The table lists volume per atom and formation energy for 17 crystals of space group P2/m. All values were calculated with PBEsol in VASP.

```
crystal,volume per atom (Å³),formation energy (eV/atom)
Hf3NbO8,12.2,-3.3468
HfTi2N3,10.1,-1.9367
BiVO4,12.7,-1.7255
AlCd2AgO4,11.9,-1.3408
Sc3AlIn2N6,11.2,-1.1263
Al2CoPt,12.8,-0.7723
Al7Ni5Pt2,12.5,-0.7558
NaScZn4As4,19.2,-0.4547
W2Si3Ge,13.8,-0.3273
TaVSe5,26.9,-0.2950
FePdTe2Se2,20.9,-0.2653
Al6CoNiCu4,13.0,-0.2583
CdAuPdPt,16.2,-0.1857
In2Au3Pd2Sb3,21.0,-0.1263
FeCoSn2,16.7,-0.0958
Ca4Li7Al,25.6,-0.0534
CoNiPdPt,12.9,0.0288
```

Crystals with a larger volume per atom mostly have a higher formation energy as well. TaVSe5 and CoNiPdPt go against this tendency. TaVSe5 has the larger volume per atom of the two (26.9 Å³ against 12.9 Å³). Yet its formation energy is lower: -0.2950 eV/atom against 0.0288 eV/atom.